**Maximum zone-centre phonon frequency without LO shift, longitudinal speed of sound and Poisson's ratio of crystals of space group Amm2**

The following 10 crystals of space group Amm2 are listed with their maximum zone-centre phonon frequency without LO shift, longitudinal speed of sound and Poisson's ratio, as calculated in SevenNet with SevenNet-l3i5.

```
crystal,"max. phonon at Γ, no LO shift (cm⁻¹)",longitudinal speed of sound (km/s),Poisson's ratio
CaHf2SnO6,737.1,4.97,0.30
ScNbPb2O6,690.3,4.40,0.32
Sr4InAuN2,341.8,3.41,0.29
Y2AlFe2Sb,327.9,4.88,0.31
V3Mn3Sn2,297.1,5.03,0.37
Mn3Ni3Sn2,296.3,4.68,0.36
AlFe3Ni3Sb,287.9,5.21,0.37
Fe6Co2NiPt3,274.7,4.81,0.36
RbNbSe3,263.5,3.54,0.38
Mg14SiPb,224.2,4.32,0.39
```

The Poisson's ratio of Mg14SiPb, 0.39, is the highest in the table. That of Sr4InAuN2, 0.29, is the lowest. Maximum zone-centre phonon frequency without LO shift and Poisson's ratio tend to move in opposite directions: where maximum zone-centre phonon frequency without LO shift is higher, Poisson's ratio is mostly lower. One exception: V3Mn3Sn2, with maximum zone-centre phonon frequency without LO shift 297.1 cm⁻¹, has a Poisson's ratio of 0.37, while Fe6Co2NiPt3, with maximum zone-centre phonon frequency without LO shift 274.7 cm⁻¹, has 0.36. So V3Mn3Sn2 has the higher maximum zone-centre phonon frequency without LO shift but its Poisson's ratio is higher.

Whether each crystal can be synthesized is not established by these calculations, and some are known only on paper.